13 crystals of space group Pm-3m were calculated with SevenNet-l3i5 in SevenNet. The table gives their Debye temperature, maximum zone-centre phonon frequency without LO shift and shear modulus.

| crystal | elastic Debye temperature (K) | max. phonon at Γ, no LO shift (cm⁻¹) | shear modulus (GPa) |
|---|---|---|---|
| Ti4C3N | 884.0 | 598 | 166.83 |
| Ti3InN4 | 659.0 | 600 | 116.53 |
| V4CN3 | 543.5 | 526 | 67.42 |
| Zr3InN4 | 520.5 | 412 | 96.68 |
| MgSc3O | 433.1 | 303 | 37.27 |
| Hf3CrN4 | 420.0 | 449 | 94.73 |
| Hf3InN4 | 418.0 | 439 | 99.99 |
| ZnCu3O4 | 417.3 | 459 | 48.27 |
| Ca3MgO | 348.1 | 231 | 20.19 |
| YTi3N | 273.3 | 170 | 21.21 |
| Sr3MgO | 243.9 | 168 | 17.38 |
| CeIr3B | 210.8 | 342 | 37.62 |
| CoNi3Cu8 | 72.9 | 263 | 1.97 |

- Of all entries, Ti4C3N reaches the highest shear modulus (166.83 GPa), while CoNi3Cu8 has the lowest (1.97 GPa).
- A higher maximum zone-centre phonon frequency without LO shift tends to go with a higher shear modulus in this set.
- V4CN3 and Hf3InN4 go against this: V4CN3 has the higher maximum zone-centre phonon frequency without LO shift (526 cm⁻¹ against 439 cm⁻¹), yet its shear modulus is lower, 67.42 GPa against 99.99 GPa.
- ZnCu3O4 and Zr3InN4 also go against the tendency. The maximum zone-centre phonon frequency without LO shift of ZnCu3O4 is higher, 459 cm⁻¹ compared with 412 cm⁻¹, while the shear modulus of ZnCu3O4 is lower, 48.27 GPa compared with 96.68 GPa for Zr3InN4.
- The 7 crystals that contain nitrogen have a mean shear modulus of 94.77 GPa, the others one of 27.12 GPa.